**Ionisation energy, band gap and electron affinity for a set of sheets that contain chlorine**

Below are 14 sheets that contain chlorine with their ionisation energy, band gap and electron affinity, all calculated with PBEsol+D3(BJ) using GPAW 26.7.0. Before these calculations, the crystal structures were relaxed with PBE+D3(BJ).

| crystal | form | ionisation energy (eV) | band gap (eV) | electron affinity (eV) |
|---|---|---|---|---|
| Mg2BrCl3 | 2 layers | 8.143 | 5.4 | 2.71 |
| AlCl3 | 3 layers | 7.781 | 5.2 | 2.62 |
| MgZnCl4 | 3 layers | 7.903 | 4.2 | 3.66 |
| ZnCdCl4 | single layer | 7.903 | 4.1 | 3.76 |
| CaCdCl4 | single layer | 8.055 | 4.0 | 4.04 |
| MgCdCl4 | 2 layers | 7.878 | 4.0 | 3.93 |
| ZnCd2Cl6 | single layer | 7.901 | 3.9 | 3.96 |
| Cd2HgCl6 | single layer | 7.708 | 2.9 | 4.79 |
| LiBiCl4 | 3 layers | 7.421 | 2.7 | 4.69 |
| Cd3HgBr3Cl5 | single layer | 7.390 | 2.7 | 4.68 |
| BiClO | 2 layers | 7.469 | 2.5 | 4.92 |
| LiBiBr2Cl2 | 5 layers | 6.767 | 2.5 | 4.26 |
| Bi2BrClO2 | single layer | 7.174 | 2.4 | 4.78 |
| GaTeCl | 2 layers | 6.301 | 2.3 | 4.04 |

BiClO has the largest electron affinity in the table, 4.92 eV. AlCl3 has the smallest electron affinity, 2.62 eV. Crystals with a larger band gap mostly have a smaller electron affinity. Cd2HgCl6 breaks this tendency: its band gap is larger than that of GaTeCl (2.9 eV against 2.3 eV), yet its electron affinity is larger (4.79 eV against 4.04 eV). For the 4 crystals that contain bismuth, the mean electron affinity is 4.66 eV. For the rest it is 3.82 eV.